## Table of density, shear modulus and transverse speed of sound for crystals of space group C2/m

The table below lists the density, shear modulus and transverse speed of sound of 10 crystals of space group C2/m. I calculated all values with SevenNet-0+D3(BJ) in SevenNet.

| crystal | density (g/cm³) | shear modulus (GPa) | transverse speed of sound (km/s) |
|---|---|---|---|
| Sc4AlN5 | 4.3 | 118.02 | 5.2 |
| BaSi2O5 | 5.0 | 73.08 | 3.8 |
| TaGaO4 | 6.9 | 59.29 | 2.9 |
| AlGaCu2O4 | 5.7 | 57.92 | 3.2 |
| Sr2SnPbO6 | 6.9 | 49.19 | 2.7 |
| Ba2LaNbO6 | 6.1 | 38.99 | 2.5 |
| Na2Nb4O11 | 3.9 | 22.83 | 2.4 |
| La2YCu3O6 | 5.3 | 22.04 | 2.0 |
| YIn2Cu3O6 | 5.8 | 21.28 | 1.9 |
| Nb4Cu2O11 | 4.7 | 13.94 | 1.7 |

If I sort the crystals by shear modulus, the densities show no clear pattern along the list.